Results: minimum optical phonon frequency, density, Debye temperature and bulk modulus for crystals of space group Imm2 that contain carbon

I used MACE with MACE-MPA-0 to calculate the minimum optical phonon frequency, density, Debye temperature and bulk modulus of the 8 crystals of space group Imm2 that contain carbon in this table.

| crystal | min. optical phonon at Γ (cm⁻¹) | density (g/cm³) | elastic Debye temperature (K) | bulk modulus (GPa) |
|---|---|---|---|---|
| HfTa2V2C5 | 101.8 | 10.960 | 627 | 308.61 |
| Hf2AlC | 86.4 | 10.540 | 344 | 129.65 |
| TaNbCS | 93.7 | 9.724 | 425 | 189.57 |
| GePb3C2 | 48.5 | 8.905 | 201 | 59.92 |
| Ti2Mo2CN3 | 120.6 | 7.058 | 648 | 304.76 |
| Zr2VCN2 | 94.1 | 6.621 | 638 | 224.00 |
| Cd2MoC2 | 27.1 | 6.135 | 232 | 76.36 |
| Si3GeC2 | 151.1 | 3.769 | 601 | 153.78 |

On the whole, the Debye temperature is higher where the bulk modulus is higher. I note HfTa2V2C5 against Ti2Mo2CN3 as an exception: the bulk modulus is 308.61 GPa vs. 304.76 GPa, so the bulk modulus of HfTa2V2C5 is higher, while its Debye temperature, 627 K, is lower than the 648 K I get for Ti2Mo2CN3. Of all entries, HfTa2V2C5 comes out with the highest bulk modulus (308.61 GPa). The lowest bulk modulus is that of GePb3C2, at 59.92 GPa.